VASP 6.6.1 was used to calculate the gap between filled and empty levels and maximum atomic spin moment of 8 point defects in crystals that contain hafnium with mBJ, and the results were entered in the table. Before these calculations, all structures had been relaxed using PBEsol.

```
crystal    crystal structure                                            defect  gap between filled and empty levels (eV)  max. spin moment of an atom (μB)
ZrHfSi2O8              I-4m2                                          16.7% Ga                                     0.000                             0.187
ZrHfO4                 P-4m2                        Ta-doped, cell of 24 atoms                                     0.540                             0.779
Zr3HfO8                I-42m                        Ta-doped, cell of 24 atoms                                     0.557                             0.789
HfTiO4              P2_12_12                                           12.5% F                                     0.698                             0.776
ZrHf2TiO8                 Pm                                           12.5% N                                     0.997                             0.554
Zr2HfTiO8                 Pm        Zr vacancy (site 2 of 2), cell of 23 atoms                                     1.157                             0.757
HfO2                P2_12_12                                           12.5% N                                     3.557                             0.597
HfSnO4                  Cmmm  6.25% N, −0.8% biaxial strain in the (010) plane                                     3.773                             0.587
```

In these data, the gap between filled and empty levels did not follow the maximum atomic spin moment in any recognisable way. For the 5 crystals that contain zirconium, the mean gap between filled and empty levels came to 0.650 eV. The remaining crystals averaged 2.676 eV. Of the crystals listed, HfSnO4 with 6.25% N had the largest gap between filled and empty levels, 3.773 eV, and ZrHfSi2O8 with 16.7% Ga had the smallest gap between filled and empty levels, 0.000 eV.